The table lists the minimum direct gaps of 10 crystals that contain nitrogen, calculated with revPBE in ABINIT 10.8.3. These calculations start from structures relaxed with PBEsol. Mean atomic masses need no calculation of the kind above. They are read off the chemical formula.

\begin{tabular}{lrrr}
\hline
crystal & structure & minimum direct gap (eV) & mean atomic mass (u) \\
\hline
Si3N4 & P31c & 4.84 & 20 \\
Al3Ga2BN6 & P31m & 3.43 & 26 \\
HfSi4GeN8 & I-4 & 2.63 & 34 \\
Al2InN3 & P3m1 & 1.29 & 35 \\
ScAlInN3 & P3m1 & 1.20 & 38 \\
Al3Ga3In2N8 & Pm & 1.27 & 39 \\
GaN & wurtzite & 2.07 & 42 \\
Y2ScInN4 & P2/m & 0.82 & 49 \\
TiZnIn2N4 & P-6m2 & 0.61 & 50 \\
GaInN2 & Cm & 0.49 & 53 \\
\hline
\end{tabular}

Compared pair by pair, the crystal whose minimum direct gap is larger usually has the lower mean atomic mass. GaN and ScAlInN3 go against this tendency. GaN has the larger minimum direct gap (2.07 eV against 1.20 eV), yet its mean atomic mass is higher: 42 u against 38 u. The mean minimum direct gap is 0.95 eV among the 6 crystals that contain indium and 3.24 eV among the rest.